Listed here are 12 crystals of space group P4/mmm with their densities of states near the Fermi level. The values come from calculations with WC, run in ABINIT. The geometries used here come from an earlier relaxation with PBEsol. Mean atomic masses in the table come directly from the formulas, not from the calculations.

| crystal | DOS within 0.2 eV of the Fermi level (states/eV per atom) | mean atomic mass (u) |
|---|---|---|
| CoPd | 1.21 | 82.7 |
| MnCo | 1.12 | 56.9 |
| CoPt | 1.10 | 127.0 |
| CoAg | 1.10 | 83.4 |
| SrSc2PbO6 | 0.97 | 48.1 |
| NbAlCo2 | 0.74 | 59.4 |
| TaAlCo2 | 0.72 | 81.4 |
| HfCrC2 | 0.54 | 63.6 |
| CoSi | 0.54 | 43.5 |
| HfNbC2 | 0.30 | 73.9 |
| HfTiC2 | 0.15 | 62.6 |
| ZrHfC2 | 0.14 | 73.4 |

In this set the density of states near the Fermi level is highest for CoPd (1.21 states/eV per atom) and lowest for ZrHfC2 (0.14 states/eV per atom). The mean atomic mass gives little guide to the density of states near the Fermi level here. Close in mean atomic mass at 82.7 u and 81.4 u, CoPd and TaAlCo2 stand well apart in density of states near the Fermi level, at 1.21 states/eV per atom and 0.72 states/eV per atom.